# Point defects in crystals that contain germanium: maximum shift of a host atom and maximum gap near the Fermi level

For 11 point defects in crystals that contain germanium we tabulate the maximum shift of a host atom and maximum gap near the Fermi level. These are computed results, obtained with r2SCAN using the unnamed plane-wave code.

```
crystal     crystal structure                                             defect  max. shift of a host atom (Å)  max. gap near the Fermi level (eV)
Ge2SiN4                    Cc                       Si vacancy, cell of 27 atoms                          0.230                                1.54
ZrTiGe2O8                Immm                Ti-on-Zr antisite, cell of 48 atoms                          0.116                                1.83
GeSn4Te5                 R-3m         Sn vacancy (site 2 of 2), cell of 29 atoms                          0.302                                0.49
SiGe                     P2_1                   H interstitial, cell of 33 atoms                          0.479                                0.34
SiGe9                     I-4                Ge-on-Si antisite, cell of 40 atoms                          0.041                                0.53
Si2GeO6                    C2                  Cu interstitial, cell of 55 atoms                          0.152                                2.50
Ge                   P6_3/mmc                       Ge vacancy, cell of 47 atoms                          0.390                                0.21
Si2Ge3SnN8                 Pm  Sn-on-Ge antisite (site 1 of 3), cell of 42 atoms                          0.251                                2.72
ZrGeO4                 P4/nbm                  Zr interstitial, cell of 25 atoms                          2.781                                2.27
Mg2HfGeO6                  R3         Mg vacancy (site 2 of 2), cell of 39 atoms                          0.288                                4.49
Si2GeSnO8                Imm2          O vacancy (site 3 of 4), cell of 35 atoms                          0.463                                2.68
```

The maximum gap near the Fermi level ranges from 0.21 eV for the Ge vacancy in Ge up to 4.49 eV for the Mg vacancy in Mg2HfGeO6. Knowing the maximum shift of a host atom of a crystal here tells us little about its maximum gap near the Fermi level. The mean maximum gap near the Fermi level is 2.75 eV among the 5 crystals that contain oxygen and 0.97 eV among those that do not.